We calculated the density of states near the Fermi level and Fermi velocity of 17 crystals that contain ruthenium with WC, using Elk, and collected the results in the table below. The crystal structures used here had been relaxed beforehand with PBEsol. The mean atomic mass column is derived from the formula alone and is not part of the computed results.

| crystal | structure | mean atomic mass (u) | DOS within 0.2 eV of the Fermi level (states/eV per atom) | mean Fermi velocity (×10⁵ m/s) |
|---|---|---|---|---|
| NbAlRu2 | P4/mmm | 80.51 | 0.30 | 4.525 |
| Al2Ru | antifluorite | 51.68 | 0.40 | 7.797 |
| Ta2CuRu | I4/mmm | 131.63 | 0.71 | 4.762 |
| TiNbRu2 | P4/mmm | 85.73 | 0.76 | 3.488 |
| Nb2CuRu | I4/mmm | 87.61 | 0.77 | 4.533 |
| TaNbRu2 | P4/mmm | 119.00 | 0.84 | 4.141 |
| TiAlRu2 | Heusler | 69.25 | 0.88 | 3.388 |
| ScRu | CsCl type | 73.01 | 0.89 | 5.352 |
| CuAgRu | P3m1 | 90.83 | 0.95 | 3.953 |
| NiIrRu2 | P-6m2 | 113.26 | 1.03 | 4.061 |
| TiNiPtRu | P4mm | 100.68 | 1.07 | 2.136 |
| NiIrRu2 | Pmm2 | 113.26 | 1.19 | 3.115 |
| HfRuSi | half-Heusler | 102.55 | 1.27 | 3.056 |
| NiRu | P4/mmm | 79.88 | 1.35 | 3.776 |
| MgRu | P4/mmm | 62.69 | 1.40 | 3.667 |
| VRuSi | half-Heusler | 60.03 | 1.48 | 2.324 |
| TaRu | CsCl type | 141.01 | 1.49 | 3.488 |

Looking at the Fermi velocity, Al2Ru comes out on top with 7.797 ×10⁵ m/s, and TiNiPtRu comes last with 2.136 ×10⁵ m/s. Broadly speaking, the crystals whose density of states near the Fermi level is higher are the ones whose Fermi velocity is lower.

The trend does not hold for TaRu and TiNiPtRu. The density of states near the Fermi level is 1.49 states/eV per atom for TaRu and 1.07 states/eV per atom for TiNiPtRu, while the Fermi velocity is 3.488 ×10⁵ m/s for TaRu, which is higher than the 2.136 ×10⁵ m/s of TiNiPtRu. The 3 crystals that contain aluminium have a mean Fermi velocity of 5.237 ×10⁵ m/s, compared with 3.704 ×10⁵ m/s for the others.